This table gives calculated values of the change in volume per atom and distance to the site's neighbours for 8 point defects in crystals that contain silicon. All values come from PET-OMat-S calculations run in UPET.

| crystal | crystal structure | defect | change in volume (%) | mean distance to neighbours (Å) |
|---|---|---|---|---|
| Mo5Si3 | I4/mcm | 10% V | −1.2 | 2.511 |
| SiGe | R3m | 25% P, +0.5% biaxial strain in the (0001) plane | −0.3 | 2.390 |
| Si3Ge4 | Imm2 | P-doped, cell of 28 atoms | 0.0 | 2.436 |
| ZnSiN2 | R3m | O-doped, cell of 28 atoms | 1.9 | 2.074 |
| SiC | P6_3mc | 12.5% Ga | 2.6 | 2.016 |
| CdAg2SiS4 | Pmn2_1 | Sb-doped, cell of 32 atoms | 3.2 | 2.505 |
| Si | I4_1/amd | Bi-doped, cell of 32 atoms | 5.9 | 2.928 |
| SiO2 | C2/c | P-doped, cell of 24 atoms | 10.8 | 2.199 |

The largest distance to the site's neighbours in the table belongs to Bi-doped Si and the smallest distance to the site's neighbours to SiC with 12.5% Ga. In this table, the change in volume per atom and the distance to the site's neighbours show no clear relation.